## Electron affinity and minimum direct gap for films that contain selenium

The table lists 9 films that contain selenium. For each, it gives the electron affinity and minimum direct gap. The values were calculated with revTPSS in VASP. The geometries came from an earlier relaxation with PBEsol.

```
crystal,crystal structure,film,electron affinity (eV),minimum direct gap (eV)
Ge5Te2Se2S(010),Cm,4.0 Å,3.984,1.136
Sn2TeSe(11-20),R-3m,4.3 Å,3.657,1.220
SnPbSeS(11-20),R3m,4.2 Å,3.243,1.584
Pb5SeS4(010),Immm,5.9 Å,2.782,1.526
GePbSeS(100),Pmn2_1,4.1 Å,3.537,1.465
Sc2GeTe2Se2(100),Imm2,8.4 Å,4.044,0.616
CsKSe(110),half-Heusler,14.2 Å,1.355,2.066
Zn3Cd2Se2S3(11-20),R3m,6.0 Å,3.649,2.331
LiInSe2(110),I-42d,4.2 Å,3.486,2.711
```

We saw a tendency in the table. Where the electron affinity was larger, the minimum direct gap was mostly smaller. Compare Zn3Cd2Se2S3(11-20) with Pb5SeS4(010). The electron affinity of Zn3Cd2Se2S3(11-20) was 3.649 eV, that of Pb5SeS4(010) was 2.782 eV. The minimum direct gap came to 2.331 eV and 1.526 eV. So the minimum direct gap of Zn3Cd2Se2S3(11-20) was larger, against the tendency. The largest electron affinity belonged to Sc2GeTe2Se2(100). It came to 4.044 eV. The smallest belonged to CsKSe(110), at 1.355 eV. GePbSeS(100) and LiInSe2(110) had nearly the same electron affinity, 3.537 eV and 3.486 eV. Their minimum direct gap differed clearly: 1.465 eV against 2.711 eV.